Table of band gap, density and mean nearest-neighbour distance for crystals of space group R-3m

For 11 crystals of space group R-3m, we calculated the band gap, density and mean nearest-neighbour distance with rev-vdW-DF2, using VASP. The results are collected in the table below.

| crystal | band gap (eV) | density (g/cm³) | mean nearest-neighbour distance (Å) |
|---|---|---|---|
| N2ClO | 0.00 | 2.50 | 1.948 |
| IN2O | 0.00 | 4.57 | 2.018 |
| P | 0.00 | 3.19 | 2.317 |
| ZrNCl | 1.75 | 4.49 | 2.340 |
| CdMoCl6 | 0.00 | 2.75 | 2.424 |
| BeTe | 1.85 | 4.86 | 2.461 |
| Al4P3 | 0.00 | 2.80 | 2.489 |
| Sb2S3 | 0.25 | 4.65 | 2.725 |
| La2GeCl2 | 0.36 | 4.61 | 2.968 |
| MgPbI4 | 1.44 | 5.47 | 2.978 |
| Bi2Te3 | 0.26 | 7.64 | 3.124 |

The density barely separates IN2O and ZrNCl, at 4.57 g/cm³ and 4.49 g/cm³. The band gap does: 0.00 eV against 1.75 eV. In most cases, the crystal with the higher density also has the larger band gap.

Against the tendency, the band gap of Sb2S3 is smaller than that of ZrNCl (0.25 eV against 1.75 eV), even though Sb2S3 has the higher density (4.65 g/cm³ against 4.49 g/cm³). The tendency also fails for Bi2Te3 and BeTe. Although the density of Bi2Te3 (7.64 g/cm³) is higher than that of BeTe (4.86 g/cm³), the band gap of Bi2Te3 (0.26 eV) is smaller than that of BeTe (1.85 eV).